**Crystals that contain carbon: formation energy, density and mean nearest-neighbour distance**

For 7 crystals that contain carbon, the formation energy, density and mean nearest-neighbour distance were calculated at the PET-OMat-S level in UPET. The results are tabulated below. No calculation was needed for the mean atomic mass, which followed from the formula.

| crystal | mean atomic mass (u) | formation energy (eV/atom) | density (g/cm³) | mean nearest-neighbour distance (Å) |
|---|---|---|---|---|
| TaC (R3m) | 96 | 0.23 | 11.227 | 1.9323 |
| TaSi3C4 (P3m1) | 39 | -0.07 | 5.686 | 1.9288 |
| Hf2Si3C5 (P3m1) | 50 | -0.12 | 6.555 | 1.9648 |
| BC2N (Pmm2) | 12 | -0.21 | 3.420 | 1.5521 |
| HfNbAl3C4 (P-6m2) | 44 | -0.41 | 6.367 | 2.0846 |
| Ta2Nb2VC5 (Imm2) | 66 | -0.54 | 9.998 | 2.1872 |
| Ta3Nb2C5 (R-3m) | 79 | -0.59 | 11.582 | 2.2356 |

Of all entries, TaC had the highest formation energy (0.23 eV/atom) and Ta3Nb2C5 the lowest (-0.59 eV/atom). A higher formation energy mostly went together with a smaller mean nearest-neighbour distance. TaC and BC2N went against this trend. TaC had the higher formation energy of the two (0.23 eV/atom against -0.21 eV/atom), yet its mean nearest-neighbour distance was larger: 1.9323 Å against 1.5521 Å.